## Density, formation energy and mean nearest-neighbour distance across crystals that contain gold

Table entries give the density, formation energy and mean nearest-neighbour distance for 7 crystals that contain gold. These values come from PBEsol calculations carried out in VASP 6.6.1. The mean atomic mass requires no calculation of the crystal. It is fixed by the composition.

\begin{tabular}{lrrrr}
\hline
crystal & density (g/cm³) & formation energy (eV/atom) & mean nearest-neighbour distance (Å) & mean atomic mass (u) \\
\hline
In8CdAu (C222) & 8.132 & -0.03 & 2.85 & 122.79 \\
NdAuSO (P4/nmm) & 9.553 & -1.81 & 2.49 & 97.32 \\
In5Ag4Au2Sn (Cm) & 10.195 & -0.04 & 2.83 & 126.52 \\
AuSe (C2/m) & 10.337 & -0.06 & 2.46 & 137.97 \\
Au3Si (Fm-3m) & 15.345 & 0.12 & 2.79 & 154.75 \\
MnAu4 (C2/m) & 17.034 & -0.04 & 2.81 & 168.56 \\
NbAu7 (Im-3m) & 17.866 & 0.17 & 2.81 & 183.96 \\
\hline
\end{tabular}

The density ranges from 8.132 g/cm³ for In8CdAu to 17.866 g/cm³ for NbAu7. Crystals with a higher density tend to have a higher mean atomic mass as well. The tendency does not hold for NdAuSO and In8CdAu. Of the two, NdAuSO has the higher density, at 9.553 g/cm³ compared with 8.132 g/cm³. Its mean atomic mass, however, is lower: 97.32 u compared with 122.79 u. Of the two, In8CdAu is the less dense, although its atoms are heavier. The reason is that its atoms take up more room, with a volume per atom of 25.07 Å³ against 16.92 Å³ for NdAuSO. Density is the mean atomic mass divided by the volume per atom. The larger volume therefore outweighs the higher mass.